The table below gives distance to the site's neighbours and change in volume per atom for 11 point defects in crystals that contain silicon, all calculated with PET-MAD-S 1.6 using UPET.

```
crystal   crystal structure                      defect  mean distance to neighbours (Å)  change in volume (%)
SiSn                   R-3m                    7.14% Al                           2.5611                −1.960
NiSi2              fluorite  Pt-doped, cell of 48 atoms                           2.5555                 0.345
TaSi2                P6_222                    11.1% Hf                           2.7283                 1.253
ZnSiSb2                P3m1                    11.1% Ga                           2.6997                 0.026
SiGeO4                 Cmmm  Ga-doped, cell of 24 atoms                           1.9316                 1.630
MgSi2B2                Pnnm                       25% N                           1.6803                −8.045
HfTiSi4                P2/c  Ta-doped, cell of 24 atoms                           2.7226                 0.113
Ba3SrSi8               C2/m  Ge-doped, cell of 36 atoms                           2.4942                 0.464
MoSi2C3                P3m1   N-doped, cell of 48 atoms                           1.9955                −0.427
SiC                     R3m                    12.5% Al                           1.9861                 2.058
WSi4C5                  R3m   V-doped, cell of 40 atoms                           1.9961                −0.277
```

Of all entries, TaSi2 with 11.1% Hf has the largest distance to the site's neighbours, at 2.7283 Å, and MgSi2B2 with 25% N has the smallest, at 1.6803 Å. I see no clear relation between change in volume per atom and distance to the site's neighbours in this table. Of the entries, 3 contain carbon. Their mean distance to the site's neighbours is 1.9926 Å, while the other crystals come to 2.4217 Å.